For 8 crystals that contain hafnium, the formation energy and volume per atom were computed at the PBEsol level in VASP and are listed here.

```json
[
  {"crystal": "ZrHfSi2Se2", "structure": "Imma", "formation energy (eV/atom)": -1.130, "volume per atom (Å³)": 17.84},
  {"crystal": "HfTi7N4", "structure": "Imm2", "formation energy (eV/atom)": -1.459, "volume per atom (Å³)": 12.44},
  {"crystal": "ZrHf2SnO8", "structure": "Immm", "formation energy (eV/atom)": -3.115, "volume per atom (Å³)": 12.43},
  {"crystal": "Zr4Hf3C2N5", "structure": "I4mm", "formation energy (eV/atom)": -1.706, "volume per atom (Å³)": 11.87},
  {"crystal": "Hf3CN2", "structure": "P-3m1", "formation energy (eV/atom)": -1.704, "volume per atom (Å³)": 11.63},
  {"crystal": "ZrHfN2", "structure": "C2", "formation energy (eV/atom)": -1.980, "volume per atom (Å³)": 11.57},
  {"crystal": "ZrHf5CN5", "structure": "Cm", "formation energy (eV/atom)": -1.851, "volume per atom (Å³)": 11.56},
  {"crystal": "HfNb2Mo3N6", "structure": "P-6m2", "formation energy (eV/atom)": -0.925, "volume per atom (Å³)": 10.27}
]
```

The largest volume per atom in the table was found for ZrHfSi2Se2, at 17.84 Å³. The smallest volume per atom was that of HfNb2Mo3N6, at 10.27 Å³. In this table, the volume per atom and the formation energy showed no clear relation to each other.